Here we look at 10 crystals of space group P3m1. Their Young's modulus, maximum zone-centre phonon frequency without LO shift and density, as listed below, are results of calculations with PBEsol, performed in Quantum ESPRESSO 7.5. We should point out that the mean atomic mass is simply obtained from the formula and was not calculated.

| crystal | Young's modulus (GPa) | max. phonon at Γ, no LO shift (cm⁻¹) | density (g/cm³) | mean atomic mass (u) |
|---|---|---|---|---|
| WSi3C4 | 363.8 | 834 | 6.0 | 39.52 |
| InB2N3 | 285.7 | 1212 | 5.7 | 29.74 |
| AlB3AsP3 | 220.7 | 744 | 3.4 | 28.41 |
| GaInN2 | 184.6 | 647 | 6.6 | 53.14 |
| MgBeO2 | 143.1 | 847 | 2.9 | 16.33 |
| Zn2BeS3 | 103.9 | 589 | 3.7 | 39.33 |
| Al3SbAs2 | 89.2 | 367 | 3.9 | 58.76 |
| AlInAsP | 88.3 | 408 | 4.3 | 61.92 |
| Al3Sb2As | 80.3 | 354 | 4.1 | 66.56 |
| Hg3TeS2 | 36.4 | 267 | 7.7 | 132.25 |

There is a general tendency for the maximum zone-centre phonon frequency without LO shift to be higher where the Young's modulus is higher. Not every crystal fits this picture. For AlB3AsP3 the Young's modulus is 220.7 GPa, which is higher than the 143.1 GPa of MgBeO2, but for MgBeO2 the maximum zone-centre phonon frequency without LO shift is 847 cm⁻¹, and that of AlB3AsP3, 744 cm⁻¹, is lower. Of the crystals in the table, WSi3C4 has the highest Young's modulus, 363.8 GPa, and Hg3TeS2 has the lowest, 36.4 GPa.